# Crystals of four elements: density of states near the Fermi level, degree of spin polarisation near the Fermi level and maximum atomic spin moment

Here you find 11 crystals of four elements with their density of states near the Fermi level, degree of spin polarisation near the Fermi level and maximum atomic spin moment, all calculated with WC using FLEUR. Before these calculations, I relaxed the crystal structures with a different method, PBEsol.

| crystal | DOS within 0.2 eV of the Fermi level (states/eV per atom) | degree of spin polarisation (%) | max. spin moment of an atom (μB) |
|---|---|---|---|
| NiPt2RuSi4 (Pm) | 0.4 | 0 | 0.19 |
| MnCr4FeB4 (P4/m) | 0.8 | 1 | 1.44 |
| MnFeCo3Ni3 (P4mm) | 1.2 | 4 | 2.64 |
| YGaFe3Bi (P-6m2) | 0.9 | 14 | 1.92 |
| AlCoNiIr (Pmmm) | 1.2 | 24 | 1.03 |
| MnFe2Ni5Pt2 (P4mm) | 1.3 | 32 | 3.05 |
| MnFeCo3Pt3 (R-3m) | 1.0 | 37 | 2.95 |
| MnFeCoNi (Pmmm) | 1.4 | 38 | 1.62 |
| FeNiPdPt (Pmmm) | 0.9 | 53 | 3.14 |
| ZrCrCN (P4/mmm) | 0.6 | 57 | 2.30 |
| Mn2NiPdSb2 (R3m) | 0.3 | 82 | 3.70 |

A higher degree of spin polarisation near the Fermi level tends to come with a larger maximum atomic spin moment here, although the pattern is not strict. Not every pair fits. The maximum atomic spin moment of MnFeCoNi is smaller than that of MnFeCo3Ni3 (1.62 μB against 2.64 μB), although the degree of spin polarisation near the Fermi level of MnFeCoNi is higher (38 % against 4 %). Of all entries, Mn2NiPdSb2 has the highest degree of spin polarisation near the Fermi level, at 82 %, and NiPt2RuSi4 the lowest, at 0 %.